Crystals that contain nickel compared by mean nearest-neighbour distance and density

For 7 crystals that contain nickel, the table gives mean nearest-neighbour distance and density. The values come from PET-OMat-S calculations that I run in UPET. I include the mean atomic mass for comparison, but it comes straight from the formula, not from the calculations. Whether all of these crystals can be made is not something these calculations show, and some exist only on paper.

\begin{tabular}{lrrr}
\hline
crystal & mean atomic mass (u) & mean nearest-neighbour distance (Å) & density (g/cm³) \\
\hline
SrNiCO2 (P4/mmm) & 38.06 & 2.10 & 5.126 \\
Al2Ni2Cu3 (R3m) & 51.71 & 2.49 & 6.949 \\
Ni4SiGe (Pmc2\_1) & 55.91 & 2.34 & 8.120 \\
CoNiGe2 (Pmn2\_1) & 65.72 & 2.35 & 8.115 \\
Ni2CuSn (Ama2) & 74.91 & 2.56 & 9.333 \\
NiCu5AgPt (Pmm2) & 84.92 & 2.56 & 10.927 \\
Fe3Ni4Pd3Pt2 (P2/m) & 92.64 & 2.59 & 11.667 \\
\hline
\end{tabular}

Of all the crystals here, Fe3Ni4Pd3Pt2 comes out with the highest density (11.667 g/cm³), while SrNiCO2 has the lowest (5.126 g/cm³). On the whole, the density rises with the mean atomic mass: where the mean atomic mass is higher, the density tends to be higher too. Compare CoNiGe2 with Ni4SiGe. The mean atomic mass is 65.72 u for CoNiGe2 and 55.91 u for Ni4SiGe. The density is 8.115 g/cm³ and 8.120 g/cm³. So CoNiGe2 has the higher mean atomic mass and yet the lower density.